Calculation of work function and density of states near the Fermi level for films with (010) faces

Calculated values of the work function and density of states near the Fermi level are reported here for 14 films with (010) faces. All calculations were carried out in VASP at the PBEsol level.

```
crystal          crystal structure                     film  work function (eV)  DOS within 0.2 eV of the Fermi level (states/eV per atom)
Zr2HfN3(010)                  C2/m                   14.4 Å                 3.2                                                      0.352
ZrTi3N4(010)                  C2/m                    6.1 Å                 3.2                                                      0.478
TaNbVC3(010)                  Imm2                    4.4 Å                 3.6                                                      0.438
InSn(010)                     C2/m                    6.8 Å                 4.0                                                      0.488
RuW2Mo(010)                      –   9 Å, Ru at the surface                 4.9                                                      1.150
Fe3CoNiPd(010)                Amm2                    7.3 Å                 4.7                                                      1.038
Hf2Ti2NbN5(010)               Imm2                    6.6 Å                 2.6                                                      0.435
TaW(010)                      Cmmm                   13.7 Å                 4.9                                                      0.815
ZrP2(010)                     Pnma                    5.2 Å                 4.2                                                      0.244
CoNi2RuSi4(010)                  –  12 Å, Ru at the surface                 4.3                                                      0.365
TaNb(010)                        –  14 Å, Nb at the surface                 4.7                                                      1.294
TaNbVWO8(010)                 Imm2                   10.2 Å                 4.2                                                      0.526
Pd2SiGe(010)                P2_1/m                    3.5 Å                 4.6                                                      0.534
W2Si3Ge(010)                  Cmmm                    7.9 Å                 4.5                                                      0.581
```

Of all entries, TaNb(010) has the highest density of states near the Fermi level, at 1.294 states/eV per atom, while ZrP2(010) has the lowest, at 0.244 states/eV per atom. Where the density of states near the Fermi level is higher, the work function is mostly larger too. An exception is found in ZrTi3N4(010) and ZrP2(010): the density of states near the Fermi level of ZrTi3N4(010) is higher (0.478 states/eV per atom against 0.244 states/eV per atom), yet its work function is smaller (3.2 eV against 4.2 eV). The density of states near the Fermi level of TaNbVC3(010), 0.438 states/eV per atom, is close to that of Hf2Ti2NbN5(010), 0.435 states/eV per atom. The work function, however, is 3.6 eV for TaNbVC3(010) and 2.6 eV for Hf2Ti2NbN5(010).